Calculated elastic constant C33, volume per atom and band gap of crystals that contain tungsten

This table holds calculated elastic constant C33, volume per atom and band gap for 9 crystals that contain tungsten. The calculations were done in VASP at the rVV10 level.

| crystal | C33 (GPa) | volume per atom (Å³) | band gap (eV) |
|---|---|---|---|
| NbWS4 (P-6m2) | 61.8 | 19.3 | 0.000 |
| WMoTe4 (P-6m2) | 50.4 | 26.8 | 0.724 |
| WMoSe2S2 (P-6m2) | 57.2 | 20.0 | 0.780 |
| WTe2 (P6_3/mmc) | 50.1 | 26.8 | 0.799 |
| WMoSe4 (P-6m2) | 56.3 | 21.5 | 0.822 |
| WMo3S8 (P-6m2) | 59.6 | 18.5 | 0.827 |
| WMoS4 (P-6m2) | 59.4 | 18.6 | 0.854 |
| WSe2 (P6_3/mmc) | 56.2 | 21.5 | 0.916 |
| WS2 (P6_3/mmc) | 59.5 | 18.6 | 0.947 |

- On the whole, a higher elastic constant C33 goes together with a smaller volume per atom in this table.
- One exception is NbWS4. Its elastic constant C33 is higher than that of WMoS4 (61.8 GPa against 59.4 GPa), and still its volume per atom, at 19.3 Å³, is larger than that of WMoS4, at 18.6 Å³.
- The highest elastic constant C33 in the table belongs to NbWS4, at 61.8 GPa. The lowest belongs to WTe2, at 50.1 GPa.